**Formation energy and volume per atom, computed for crystals that contain oxygen**

This table contains 14 crystals that contain oxygen with their formation energy and volume per atom, calculated with PBE+U in VASP. Mean atomic masses are obtained from the formulas and are independent of the calculations.

\begin{tabular}{lrrrr}
\hline
crystal & structure & formation energy (eV/atom) & volume per atom (Å³) & mean atomic mass (u) \\
\hline
V2Tl4O7 & P-3m1 & -1.83 & 19.6 & 79.34 \\
Na3TlCoO3 & Cc & -1.30 & 17.0 & 47.53 \\
NaCoAs3O9 & Cc & -1.67 & 15.2 & 32.19 \\
KGdMo2O8 & P-1 & -2.58 & 15.1 & 43.02 \\
CsLaV2O7 & P4/mmm & -2.75 & 14.3 & 44.15 \\
SrGd2Ta2O9 & Cmc2\_1 & -3.61 & 14.1 & 64.86 \\
Sr2MnNiO5 & Ima2 & -2.25 & 13.9 & 40.99 \\
MnZnBi2O6 & R3 & -1.71 & 12.6 & 63.43 \\
Ca2Fe3O5 & C2/m & -2.15 & 12.4 & 32.77 \\
Mn2Ga2In2O9 & Pbam & -1.89 & 12.1 & 41.53 \\
Ni2Ge2O7 & C2/m & -1.47 & 11.8 & 34.06 \\
ScMnBO4 & Pmc2\_1 & -3.04 & 11.1 & 24.96 \\
Na2Li6CrO6 & P6\_3cm & -2.02 & 11.0 & 15.71 \\
MnCoSbO6 & P4\_2nm & -1.67 & 10.7 & 36.85 \\
\hline
\end{tabular}

In this table, formation energy does not follow volume per atom in any clear way. Formation energy: maximum −1.30 eV/atom for Na3TlCoO3, minimum −3.61 eV/atom for SrGd2Ta2O9.

Similar volume per atom does not imply similar formation energy: ScMnBO4 has 11.1 Å³ and −3.04 eV/atom, Na2Li6CrO6 has 11.0 Å³ and −2.02 eV/atom. Mean formation energy: −1.55 eV/atom for the 3 crystals that contain cobalt, −2.30 eV/atom for the rest.

The data say nothing about whether the crystals can be prepared. Some of them are purely hypothetical.